## Formation energy, density of states near the Fermi level and degree of spin polarisation near the Fermi level across crystals that contain molybdenum

Below are formation energy, density of states near the Fermi level and degree of spin polarisation near the Fermi level of 9 crystals that contain molybdenum. The values come from PBE calculations run in Quantum ESPRESSO 7.5. Unlike the other columns, mean atomic mass is fixed by the formula.

```json
[
  {"crystal": "CrMoO6", "structure": "P4/mmm", "formation energy (eV/atom)": -1.51, "DOS within 0.2 eV of the Fermi level (states/eV per atom)": 0.48, "mean atomic mass (u)": 30.5, "degree of spin polarisation (%)": 30},
  {"crystal": "MnMoSi2", "structure": "P2_1", "formation energy (eV/atom)": -0.35, "DOS within 0.2 eV of the Fermi level (states/eV per atom)": 0.77, "mean atomic mass (u)": 51.8, "degree of spin polarisation (%)": 1},
  {"crystal": "MnMoN", "structure": "I-4m2", "formation energy (eV/atom)": -0.24, "DOS within 0.2 eV of the Fermi level (states/eV per atom)": 0.56, "mean atomic mass (u)": 55.0, "degree of spin polarisation (%)": 29},
  {"crystal": "TiFe2Mo", "structure": "P4/mmm", "formation energy (eV/atom)": -0.09, "DOS within 0.2 eV of the Fermi level (states/eV per atom)": 0.83, "mean atomic mass (u)": 63.9, "degree of spin polarisation (%)": 44},
  {"crystal": "TiMoPb2O6", "structure": "Fm-3m", "formation energy (eV/atom)": -1.91, "DOS within 0.2 eV of the Fermi level (states/eV per atom)": 0.39, "mean atomic mass (u)": 65.4, "degree of spin polarisation (%)": 18},
  {"crystal": "Co3Mo", "structure": "P-6m2", "formation energy (eV/atom)": 0.18, "DOS within 0.2 eV of the Fermi level (states/eV per atom)": 1.05, "mean atomic mass (u)": 68.2, "degree of spin polarisation (%)": 41},
  {"crystal": "TaCo6Mo", "structure": "P4/mmm", "formation energy (eV/atom)": -0.10, "DOS within 0.2 eV of the Fermi level (states/eV per atom)": 0.94, "mean atomic mass (u)": 78.8, "degree of spin polarisation (%)": 8},
  {"crystal": "TaCo5IrMo", "structure": "Amm2", "formation energy (eV/atom)": -0.17, "DOS within 0.2 eV of the Fermi level (states/eV per atom)": 0.82, "mean atomic mass (u)": 95.5, "degree of spin polarisation (%)": 12},
  {"crystal": "Cr2MoSn6", "structure": "C222", "formation energy (eV/atom)": 0.31, "DOS within 0.2 eV of the Fermi level (states/eV per atom)": 0.75, "mean atomic mass (u)": 101.4, "degree of spin polarisation (%)": 26}
]
```

Density of states near the Fermi level is highest for Co3Mo, at 1.05 states/eV per atom, and lowest for TiMoPb2O6, at 0.39 states/eV per atom. Crystals with a higher density of states near the Fermi level mostly have a higher formation energy as well. An exception: TaCo6Mo has a higher density of states near the Fermi level than Cr2MoSn6 (0.94 states/eV per atom, 0.75 states/eV per atom), while its formation energy of -0.10 eV/atom is lower than the 0.31 eV/atom of Cr2MoSn6. For the 3 crystals that contain cobalt, the mean density of states near the Fermi level comes to 0.94 states/eV per atom. The other crystals give 0.63 states/eV per atom.